### Maximum shift of a host atom, outward shift of the neighbours and defect formation energy in a set of tungsten vacancies

We consider 12 tungsten vacancies. Their maximum shift of a host atom, outward shift of the neighbours and defect formation energy were calculated with UPET 0.3.1 at the PET-OMAD-S level and are listed below.

```
crystal,crystal structure,defect,max. shift of a host atom (Å),mean outward shift of neighbours (Å),defect formation energy (eV)
WB2,P6_3/mmc,"W vacancy, cell of 47 atoms",0.10,-0.1,1.1
TiWN2,P3m1,"W vacancy (site 2 of 2), cell of 31 atoms",0.36,0.1,1.2
NbW4,I4/mmm,"W vacancy (next to 8 W), cell of 24 atoms",0.03,0.0,3.9
TaW3Si8,I4/mmm,"W vacancy (site 1 of 2), cell of 23 atoms",0.03,0.0,4.2
W,bcc,"W vacancy, cell of 31 atoms",0.03,0.0,3.5
W2MoSi6,Fmmm,"W vacancy, cell of 26 atoms",0.03,0.0,3.5
Nb2W3,I4/mmm,"W vacancy (next to 8 W), cell of 24 atoms",0.03,0.0,4.1
WSiGe,C2/m,"W vacancy, cell of 35 atoms",0.12,0.0,2.6
TiW,P2_1/m,"W vacancy, cell of 31 atoms",0.21,0.0,3.0
TaWSi4,C2/m,"W vacancy, cell of 35 atoms",0.07,0.0,3.7
WTe2,–,"W vacancy, sheet, cell of 35 atoms",0.28,-0.1,1.9
HfW5N6,P-31m,"W vacancy (site 3 of 3), cell of 35 atoms",0.14,0.0,-0.5
```

On the whole, the crystals with the larger maximum shift of a host atom are those with the lower defect formation energy. Not every pair follows this pattern. For the W vacancy in TiW the maximum shift of a host atom is 0.21 Å and for the W vacancy in WB2 it is 0.10 Å, so the W vacancy in TiW has the larger maximum shift of a host atom, yet the defect formation energy of the W vacancy in TiW, 3.0 eV, is higher than the 1.1 eV of the W vacancy in WB2.